## Maximum gap near the Fermi level and distance to the site's neighbours of tantalum-doped crystals

The table lists the maximum gap near the Fermi level and distance to the site's neighbours of 12 tantalum-doped crystals, calculated with r2SCAN in the unnamed plane-wave code.

```
crystal      crystal structure                             defect  max. gap near the Fermi level (eV)  mean distance to neighbours (Å)
ZnTe                  wurtzite         Ta-doped, cell of 36 atoms                               0.692                           2.7359
Sr3V2O8                   R-3m         Ta-doped, cell of 26 atoms                               4.131                           1.8356
Rb3Cr2Cl9             P6_3/mmc         Ta-doped, cell of 28 atoms                               1.760                           2.4413
CuInS2                   I-42d         Ta-doped, cell of 32 atoms                               0.396                           2.3934
Y2O3                      C2/m         Ta-doped, cell of 45 atoms                               3.608                           2.3000
Ti4Co4SbAs3              P-43m         Ta-doped, cell of 24 atoms                               1.335                           2.4533
BiFeO3                     R3c         Ta-doped, cell of 40 atoms                               1.520                           2.0296
LiNbO3                     R3c         Ta-doped, cell of 70 atoms                               3.416                           1.9980
Zr3HfO8                  I-42m         Ta-doped, cell of 48 atoms                               4.025                           1.9988
InGaZnO4                   R3m         Ta-doped, cell of 28 atoms                               1.687                           2.0326
ZrHfSiGeO8                 I-4         Ta-doped, cell of 48 atoms                               3.643                           2.1780
Ag2WSe4                      –  Ta-doped, sheet, cell of 28 atoms                               1.208                           2.4292
```

The maximum gap near the Fermi level ranges from 0.396 eV for Ta-doped CuInS2 to 4.131 eV for Ta-doped Sr3V2O8. When we move to crystals whose distance to the site's neighbours is larger, the maximum gap near the Fermi level mostly becomes smaller. The tendency does not hold for Ta-doped Y2O3 and Ta-doped BiFeO3. Although Ta-doped Y2O3 has a larger distance to the site's neighbours (2.3000 Å against 2.0296 Å), its maximum gap near the Fermi level is larger than that of Ta-doped BiFeO3 (3.608 eV against 1.520 eV). Splitting the table, we find a mean maximum gap near the Fermi level of 3.147 eV for the 7 crystals that contain oxygen and of 1.078 eV for all others.